**Density of states near the Fermi level and net spin moment per atom for films that contain manganese**

Listed here are 12 films that contain manganese with their density of states near the Fermi level and net spin moment per atom. All values were calculated with PBEsol in VASP.

| crystal | crystal structure | film | DOS within 0.2 eV of the Fermi level (states/eV per atom) | net moment per atom (μB) |
|---|---|---|---|---|
| NaMnSb(100) | P4/nmm | 8.7 Å | 0.7 | 1.1 |
| HfMnAl2Ge2(100) | – | 8 Å, Hf at the surface | 0.5 | 0.4 |
| V2MnCo(110) | P4/mmm | 8.1 Å | 0.9 | 0.1 |
| Mn2CoO3(001) | Immm | 8.9 Å | 0.8 | 1.9 |
| MnFePdSi(110) | F-43m | 8.2 Å | 0.7 | 1.2 |
| Mn2Fe3(001) | – | 13 Å, Mn at the surface | 1.2 | 1.9 |
| ScMnNi2P2(010) | Pmc2_1 | 20.6 Å | 0.6 | 0.5 |
| MnFeNi2(110) | Pmmm | 4.0 Å | 1.0 | 1.9 |
| Mn2Fe5Si7(110) | – | 14 Å, Mn at the surface | 0.5 | 0.2 |
| RbMnSb(100) | P4/nmm | 4.6 Å | 0.6 | 1.3 |
| MnCo(110) | CsCl type | 7.9 Å | 1.2 | 1.9 |
| CaMn2Sb2(11-20) | P-3m1 | 4.2 Å | 0.8 | 1.5 |

On the whole, the density of states near the Fermi level follows the net spin moment per atom, with a larger net spin moment per atom usually accompanied by a higher density of states near the Fermi level. Compared with V2MnCo(110), RbMnSb(100) has the larger net spin moment per atom (1.3 μB against 0.1 μB), but its density of states near the Fermi level, 0.6 states/eV per atom, is lower than the 0.9 states/eV per atom of V2MnCo(110).